Computed minimum direct gaps of crystals that contain selenium

For this part of the report, 6 crystals that contain selenium were calculated with PBE+D3(BJ)+U in VASP, and their minimum direct gaps are given in the table. All crystals had first been relaxed with PBEsol, and these structures were then used for the calculations. The mean atomic mass followed from the formula and was therefore not one of the calculated results.

```
crystal	minimum direct gap (eV)	mean atomic mass (u)
Lu2SeO2 (P-3m1)	2.229	92.18
Mg7PbTe2Se6 (Amm2)	2.042	69.15
Mg7ZnTe2Se6 (Amm2)	1.811	60.28
Mg7HgTe2Se6 (Amm2)	1.495	68.73
Zn6TeSe3S2 (P3m1)	0.556	68.41
La2SeO2 (P-3m1)	2.599	77.76
```

The largest minimum direct gap in the table was found for La2SeO2, at 2.599 eV, while the smallest minimum direct gap was that of Zn6TeSe3S2, at 0.556 eV. When the crystals were compared, those with a higher mean atomic mass mostly also had a larger minimum direct gap. Lu2SeO2 and La2SeO2 went against this. With 92.18 u, Lu2SeO2 had a higher mean atomic mass than La2SeO2, which had 77.76 u. Even so, the minimum direct gap of Lu2SeO2, 2.229 eV, was smaller than that of La2SeO2, 2.599 eV. With a mean atomic mass of 68.73 u, Mg7HgTe2Se6 was almost level with Zn6TeSe3S2, which had 68.41 u. The minimum direct gap of the two, however, was 1.495 eV and 0.556 eV, a clear difference.